Values of density of states near the Fermi level and work function are given for 11 films that contain tungsten. All were obtained from WC calculations performed with GPAW 26.7.0. The structures used here had been relaxed previously with a separate method, PBE.

```
crystal,crystal structure,film,DOS within 0.2 eV of the Fermi level (states/eV per atom),work function (eV)
WMoSi4(100),C2/m,7.9 Å,0.56,4.486
W2MoSi5Ge(010),Cm,9.2 Å,0.56,4.418
W2MoSi4Ge2(010),Imm2,19.6 Å,0.40,4.901
WAs2(100),C2/m,8.0 Å,0.69,4.719
Ta2W3(110),–,"11 Å, Ta at the surface",0.59,4.928
WSi2(100),I4/mmm,6.5 Å,0.71,4.995
Ti4Ni3W2(111),–,"10 Å, W at the surface",1.25,4.790
IrWO4(010),Cmmm,13.5 Å,0.37,5.110
NbW(010),Cmme,9.1 Å,0.94,4.690
AlWBi(100),I4mm,5.3 Å,0.69,3.913
TaW(010),Cmmm,4.6 Å,1.30,4.763
```

No clear relation between the work function and the density of states near the Fermi level is apparent in the table.